We calculated the change in volume per atom, distance to the site's neighbours and maximum gap near the Fermi level for 8 point defects in crystals that contain silicon with r2SCAN in the unnamed plane-wave code, and the results are listed below.

```
crystal,crystal structure,defect,change in volume (%),mean distance to neighbours (Å),max. gap near the Fermi level (eV)
SiC,P6_3mc,6.25% As,4.71,2.222,0.463
TiSiC2,Cm,"P-doped, cell of 40 atoms",2.77,2.257,0.570
SiGe,P2_1,"B-doped, cell of 32 atoms",-2.64,2.115,0.598
ZnCu2SiSe4,I-4,"Ga-doped, cell of 32 atoms",1.42,2.558,0.783
ZrSiC2,P3m1,"N-doped, cell of 48 atoms",-0.36,2.008,0.981
ZnAg2SiS4,Pc,"Ge-doped, cell of 32 atoms",0.81,2.227,2.041
In2Si2O7,Fd-3m,"Sb-doped, cell of 44 atoms",4.19,1.964,2.255
ZrHfSi2O8,I-4m2,"Ga-doped, cell of 48 atoms",1.51,1.803,5.218
```

The largest change in volume per atom belongs to SiC with 6.25% As (4.71 %), and the smallest to B-doped SiGe (−2.64 %). The maximum gap near the Fermi level does not follow the change in volume per atom in any clear way for these crystals.